Below, 17 crystals of four elements are listed together with their volume per atom, band gap, Young's modulus and transverse speed of sound. All values were obtained from calculations with PBEsol in VASP 6.6.1. Measured band gaps are usually larger than those calculated with PBEsol.

| crystal | volume per atom (Å³) | band gap (eV) | Young's modulus (GPa) | transverse speed of sound (km/s) |
|---|---|---|---|---|
| Na4SrSe2I2 (P4/mmm) | 34.86 | 2.081 | 14.52 | 1.30 |
| CsRb3I2Br2 (I4mm) | 38.80 | 3.397 | 20.23 | 1.36 |
| K4Li4TeS3 (I4mm) | 23.18 | 2.797 | 40.15 | 2.58 |
| Mg3Zn2CdSe6 (P31m) | 25.19 | 1.487 | 47.49 | 2.01 |
| ZnCd2HgS4 (P-4m2) | 23.48 | 0.663 | 53.91 | 1.90 |
| NaAsTeSe (R3m) | 25.24 | 0.832 | 56.45 | 2.12 |
| MgZn2CdS4 (R3m) | 21.39 | 1.591 | 62.84 | 2.47 |
| Ba2WMoO8 (I-4) | 16.39 | 4.122 | 66.64 | 2.09 |
| AlGa2Ag3S6 (P31c) | 18.19 | 0.980 | 77.87 | 2.36 |
| SnPb2Se2S (Immm) | 26.84 | 0.000 | 79.32 | 2.05 |
| Cd2SiGeP4 (I-4) | 21.55 | 1.257 | 99.36 | 2.99 |
| YAg2B2C (I4/mmm) | 13.34 | 0.000 | 143.85 | 2.77 |
| NiCuPd4Sn2 (Pmmm) | 14.84 | 0.000 | 162.56 | 2.35 |
| MgGa4CdO8 (F-43m) | 11.01 | 2.288 | 172.24 | 3.32 |
| Ba2YBiO6 (Fm-3m) | 15.71 | 2.250 | 182.87 | 3.21 |
| SrCaSn2O6 (P4/mmm) | 13.22 | 1.485 | 223.23 | 3.90 |
| HfNiRuSi2 (I-4m2) | 14.11 | 0.000 | 248.36 | 3.21 |

As a rule, crystals whose transverse speed of sound is higher have a smaller volume per atom. One departure is seen for Cd2SiGeP4, whose transverse speed of sound of 2.99 km/s is higher than the 2.35 km/s of NiCuPd4Sn2, while its volume per atom of 21.55 Å³ is larger than the 14.84 Å³ of NiCuPd4Sn2. A further exception is formed by K4Li4TeS3 and Ba2WMoO8: K4Li4TeS3 has the higher transverse speed of sound of the two (2.58 km/s against 2.09 km/s), yet its volume per atom is larger than that of Ba2WMoO8 (23.18 Å³ against 16.39 Å³). A mean transverse speed of sound of 3.13 km/s is found for the 4 crystals that contain oxygen. The others average 2.27 km/s. The highest transverse speed of sound in the table is found for SrCaSn2O6 (3.90 km/s), the lowest for Na4SrSe2I2 (1.30 km/s).